Substitution energy, change in volume per atom and maximum gap near the Fermi level for point defects in crystals that contain oxygen

The substitution energy, change in volume per atom and maximum gap near the Fermi level of 6 point defects in crystals that contain oxygen were calculated with rev-vdW-DF2 in CP2K and are listed below.

| crystal | crystal structure | defect | substitution energy (eV) | change in volume (%) | max. gap near the Fermi level (eV) |
|---|---|---|---|---|---|
| LiSn2SbO6 | R3 | Nb-doped, cell of 30 atoms | −3.24 | 1.2 | 1.248 |
| HfSn3O8 | C222 | Sb-doped, cell of 48 atoms | 1.79 | 0.9 | 1.633 |
| BaTiO3 | Amm2 | Y-doped, cell of 40 atoms | −0.20 | −2.8 | 2.040 |
| Ba2HfTiO6 | Fm-3m | Zr-doped, cell of 40 atoms | 0.68 | 0.5 | 2.296 |
| LaTaO4 | Cmc2_1 | Hf-doped, cell of 24 atoms | 1.19 | −3.8 | 3.575 |
| RbReO4 | I4_1/a | Tc-doped, cell of 24 atoms | 1.52 | 0.1 | 3.642 |

In most cases, the crystal with the larger change in volume per atom has the smaller maximum gap near the Fermi level. Zr-doped Ba2HfTiO6 and Y-doped BaTiO3 go against this. Zr-doped Ba2HfTiO6 has the larger change in volume per atom (0.5 % against −2.8 %), yet its maximum gap near the Fermi level is larger: 2.296 eV against 2.040 eV. Range of the maximum gap near the Fermi level: from 1.248 eV for Nb-doped LiSn2SbO6 to 3.642 eV for Tc-doped RbReO4.

The defects are neutral, and their energies are for atoms exchanged with the pure elements.